Below are the work function and density of states near the Fermi level of 12 films that contain niobium. All values come from r2SCAN calculations run in GPAW. All structures come from an earlier relaxation with PBEsol.

| crystal | crystal structure | film | work function (eV) | DOS within 0.2 eV of the Fermi level (states/eV per atom) |
|---|---|---|---|---|
| Ta2Nb4C3(10-10) | – | 8 Å, Ta at the surface | 3.7 | 0.8 |
| NbVC2(11-20) | P-6m2 | 9.1 Å | 3.8 | 0.6 |
| TiTaNbC3(010) | Imm2 | 6.6 Å | 3.5 | 0.2 |
| TiNbSi2(100) | – | 7 Å, Nb at the surface | 3.8 | 0.6 |
| Nb2AsP(010) | Imm2 | 6.8 Å | 4.7 | 0.5 |
| Nb2WMo2(110) | C2/m | 8.5 Å | 4.2 | 0.8 |
| NbSi2(001) | I4/mmm | 16.4 Å | 4.2 | 0.3 |
| NbC(001) | rock salt | 13.3 Å | 3.6 | 0.3 |
| NbPt2(110) | Immm | 9.1 Å | 4.8 | 0.6 |
| Sc2TaNbGa4(110) | – | 8 Å, Ta at the surface | 3.8 | 0.6 |
| Nb2C(10-10) | – | 8 Å, Nb at the surface | 3.3 | 0.7 |
| NbWSi4(100) | – | 8 Å, Si at the surface | 4.3 | 0.5 |

Among these crystals, NbPt2(110) has the largest work function (4.8 eV) and Nb2C(10-10) the smallest (3.3 eV). Here, density of states near the Fermi level seems unrelated to work function. The 5 crystals that contain carbon have a mean work function of 3.6 eV, and the others one of 4.3 eV.